Distance to the site's neighbours, substitution energy and change in volume per atom across point defects in crystals that contain magnesium

SevenNet-l3i5 calculations in SevenNet gave the distance to the site's neighbours, substitution energy and change in volume per atom listed here for 8 point defects in crystals that contain magnesium.

| crystal | crystal structure | defect | mean distance to neighbours (Å) | substitution energy (eV) | change in volume (%) |
|---|---|---|---|---|---|
| Mg5ZnO6 | C2/m | P-doped, cell of 24 atoms | 2.316 | 6.105 | 7.29 |
| MgAlGaO4 | Imma | Cu-doped, cell of 28 atoms | 1.989 | 5.012 | -0.15 |
| MgZn5O6 | P3m1 | P-doped, cell of 36 atoms | 2.267 | 3.974 | 2.84 |
| MgCN2 | R-3m | Se-doped, cell of 64 atoms | 1.718 | 2.857 | 3.28 |
| MgO2 | Pa-3 | Br-doped, cell of 48 atoms | 1.866 | 2.579 | 2.53 |
| Mg2Cd3Te5 | R3m | Al-doped, cell of 30 atoms | 2.673 | 0.202 | -1.31 |
| MgZnO2 | P3m1 | Al-doped, −1.5% biaxial strain in the (0001) plane, cell of 36 atoms | 1.803 | -0.562 | -0.41 |
| MgZnSn2O6 | R3 | Al-doped, cell of 40 atoms | 1.941 | -2.503 | -0.88 |

P-doped Mg5ZnO6 has the largest change in volume per atom in the table, 7.29 %, and Al-doped Mg2Cd3Te5 the smallest change in volume per atom, -1.31 %. A higher substitution energy tends to go with a larger change in volume per atom. Compare Cu-doped MgAlGaO4 and Se-doped MgCN2: the substitution energy of Cu-doped MgAlGaO4 is higher (5.012 eV against 2.857 eV), but its change in volume per atom is smaller (-0.15 % against 3.28 %). Each defect is neutral, and its energy counts atoms as exchanged with the pure elements.